Crystals of three elements: density of states near the Fermi level and Fermi velocity

The table below lists the calculated density of states near the Fermi level and Fermi velocity of 7 crystals of three elements, obtained with revPBE in SIESTA. All geometries come from an earlier relaxation with LDA.

| crystal | DOS within 0.2 eV of the Fermi level (states/eV per atom) | mean Fermi velocity (×10⁵ m/s) |
|---|---|---|
| Ti2InAg (P4mm) | 0.984 | 2.594 |
| TaAl2Ni (I-4m2) | 0.751 | 3.214 |
| Ru2PS (Pmm2) | 0.576 | 3.294 |
| Ru2SN (Pmm2) | 0.571 | 3.420 |
| Ru2AsS (Pmm2) | 0.509 | 3.594 |
| Ru2SbS (Pmm2) | 0.534 | 3.631 |
| NiSiAs (half-Heusler) | 0.521 | 6.288 |

If the rows are compared pairwise, the one with the higher density of states near the Fermi level usually has the lower Fermi velocity. Compare Ru2SbS with Ru2AsS. With 0.534 states/eV per atom against 0.509 states/eV per atom, Ru2SbS has the higher density of states near the Fermi level, and still its Fermi velocity is higher: 3.631 ×10⁵ m/s against 3.594 ×10⁵ m/s.